## Calculated effective electron mass, formation energy, volume per atom and effective hole mass of crystals of space group C2/m that contain selenium

This memo collects calculated effective electron mass, formation energy, volume per atom and effective hole mass for 15 crystals of space group C2/m that contain selenium. The calculations were run with r2SCAN+D3(BJ) in VASP.

```json
[
  {"crystal": "WMoTeSe3", "electron mass (mₑ)": 0.56, "formation energy (eV/atom)": -0.552, "volume per atom (Å³)": 21.75, "hole mass (mₑ)": 1.1},
  {"crystal": "AlSe", "electron mass (mₑ)": 0.44, "formation energy (eV/atom)": -0.754, "volume per atom (Å³)": 26.20, "hole mass (mₑ)": 0.5},
  {"crystal": "ZrSn3Se2S6", "electron mass (mₑ)": 0.54, "formation energy (eV/atom)": -0.797, "volume per atom (Å³)": 23.84, "hole mass (mₑ)": 0.6},
  {"crystal": "Bi2Sb2Te5Se", "electron mass (mₑ)": 0.11, "formation energy (eV/atom)": -0.224, "volume per atom (Å³)": 33.03, "hole mass (mₑ)": 0.1},
  {"crystal": "Bi2TeSeS", "electron mass (mₑ)": 0.13, "formation energy (eV/atom)": -0.406, "volume per atom (Å³)": 30.00, "hole mass (mₑ)": 0.3},
  {"crystal": "Bi6Te7Se2", "electron mass (mₑ)": 0.14, "formation energy (eV/atom)": -0.292, "volume per atom (Å³)": 33.80, "hole mass (mₑ)": 0.2},
  {"crystal": "In4Se3S", "electron mass (mₑ)": 0.13, "formation energy (eV/atom)": -0.681, "volume per atom (Å³)": 28.91, "hole mass (mₑ)": 0.3},
  {"crystal": "Bi6Te3Se4S2", "electron mass (mₑ)": 0.17, "formation energy (eV/atom)": -0.345, "volume per atom (Å³)": 30.27, "hole mass (mₑ)": 0.4},
  {"crystal": "GeSnSe2S2", "electron mass (mₑ)": 0.45, "formation energy (eV/atom)": -0.340, "volume per atom (Å³)": 23.29, "hole mass (mₑ)": 0.5},
  {"crystal": "Bi2Sb4Te3Se6", "electron mass (mₑ)": 0.13, "formation energy (eV/atom)": -0.247, "volume per atom (Å³)": 29.49, "hole mass (mₑ)": 0.3},
  {"crystal": "Sb6Te7Se2", "electron mass (mₑ)": 0.13, "formation energy (eV/atom)": -0.152, "volume per atom (Å³)": 31.56, "hole mass (mₑ)": 0.1},
  {"crystal": "BiSbTe2Se", "electron mass (mₑ)": 0.10, "formation energy (eV/atom)": -0.271, "volume per atom (Å³)": 31.99, "hole mass (mₑ)": 0.1},
  {"crystal": "GeSn2Se6", "electron mass (mₑ)": 0.33, "formation energy (eV/atom)": -0.336, "volume per atom (Å³)": 25.25, "hole mass (mₑ)": 0.4},
  {"crystal": "Hf4TiSe10", "electron mass (mₑ)": 0.63, "formation energy (eV/atom)": -1.505, "volume per atom (Å³)": 24.48, "hole mass (mₑ)": 0.2},
  {"crystal": "Ga2Se5", "electron mass (mₑ)": 0.23, "formation energy (eV/atom)": -0.463, "volume per atom (Å³)": 24.85, "hole mass (mₑ)": 0.7}
]
```

The highest formation energy in the table belongs to Sb6Te7Se2 (−0.152 eV/atom), and the lowest belongs to Hf4TiSe10 (−1.505 eV/atom). In most cases, a larger effective electron mass goes together with a lower formation energy. Compare GeSn2Se6 and In4Se3S: the effective electron mass is larger for GeSn2Se6 (0.33 mₑ as opposed to 0.13 mₑ), yet the formation energy of GeSn2Se6 is higher, at −0.336 eV/atom against −0.681 eV/atom. Another exception is GeSnSe2S2 compared with Ga2Se5. The effective electron mass of GeSnSe2S2 is larger, at 0.45 mₑ versus 0.23 mₑ, but its formation energy (−0.340 eV/atom) is higher than that of Ga2Se5 (−0.463 eV/atom).